**Results for point defects in crystals that contain germanium: distance to the site's neighbours, density of states near the Fermi level and change in volume per atom**

For 13 point defects in crystals that contain germanium, the table lists distance to the site's neighbours, density of states near the Fermi level and change in volume per atom. These are calculated values, obtained with r2SCAN in the unnamed code.

```
crystal      crystal structure                                                             defect  mean distance to neighbours (Å)  DOS within 0.4 eV of the Fermi level (states/eV per atom)  change in volume (%)
Hf5Ge3                P6_3/mcm                                         Ti-doped, cell of 32 atoms                             3.19                                                      0.482                  -0.5
Y3Ge5                    P-62c                                         Lu-doped, cell of 32 atoms                             3.09                                                      0.283                  -0.5
YGe3                      Cmcm                                         Lu-doped, cell of 32 atoms                             3.01                                                      0.307                  -0.6
Sc5Ge3                P6_3/mcm                                         Al-doped, cell of 32 atoms                             3.00                                                      0.589                   0.8
FeGe2                   I4/mcm                                         As-doped, cell of 24 atoms                             2.93                                                      0.413                   0.4
Ti4Si3Ge                  Fmmm                                         Sc-doped, cell of 32 atoms                             2.84                                                      0.563                   1.2
WMoSi2Ge2                 Amm2                                                             25% Hf                             2.73                                                      0.217                   2.2
Ti2Ta2Si3Ge                 Pm                                         Ga-doped, cell of 32 atoms                             2.72                                                      0.525                   0.0
Ti2Si3Ge                    P2                                                             25% Nb                             2.72                                                      0.276                   1.0
Ni2Pt2Si3Ge               P4mm  Sb-doped, −2% biaxial strain in the (001) plane, cell of 32 atoms                             2.72                                                      0.322                   1.6
Cu2GeSe2S                 Imm2                                         Sb-doped, cell of 30 atoms                             2.66                                                      0.293                   1.7
LaIrGe                  I4_1md                                         Cd-doped, cell of 30 atoms                             2.61                                                      0.612                   1.2
Si4Ge4PbC                 Imm2                                                              5% Sb                             2.56                                                      0.158                   2.0
```

Ti-doped Hf5Ge3 has the largest distance to the site's neighbours in the table, at 3.19 Å, and Si4Ge4PbC with 5% Sb the smallest, at 2.56 Å. In most cases a larger change in volume per atom goes with a smaller distance to the site's neighbours, although there are exceptions. There are exceptions, such as WMoSi2Ge2 with 25% Hf compared with Cd-doped LaIrGe. The change in volume per atom is larger for WMoSi2Ge2 with 25% Hf, at 2.2 % rather than 1.2 %, and yet the distance to the site's neighbours is larger, at 2.73 Å rather than 2.61 Å. Split the table into the 6 crystals that contain silicon and the rest, and the mean distance to the site's neighbours is 2.71 Å in the first group and 2.93 Å in the second.